Each of the 12 crystals of space group Pa-3 in the table was calculated with LDA in SIESTA 5.4.2, and the rows give the resulting Young's modulus and volume per atom.

```
crystal  Young's modulus (GPa)  volume per atom (Å³)
HfSe2                       95                  22.6
TiSe2                       92                  20.2
HfS2                       111                  19.5
PtTe2                       89                  24.0
RuO2                       442                   9.2
ZrTe2                       57                  29.0
RuS2                       337                  14.4
PtS2                       127                  16.3
TiS2                        97                  17.1
PdTe2                       86                  23.7
WS2                        164                  16.3
ZrSe2                       76                  23.2
```

The volume per atom spans from 9.2 Å³ for RuO2 to 29.0 Å³ for ZrTe2. Crystals with a larger volume per atom tend to have a lower Young's modulus. The tendency does not hold for PtTe2 compared with ZrSe2. With 24.0 Å³ its volume per atom is larger than the 23.2 Å³ of ZrSe2, while its Young's modulus of 89 GPa is higher than 76 GPa. Replacing one element by the next in its group, as in TiSe2 20.2 Å³, ZrSe2 23.2 Å³, HfSe2 22.6 Å³, changes the volume per atom without a consistent direction.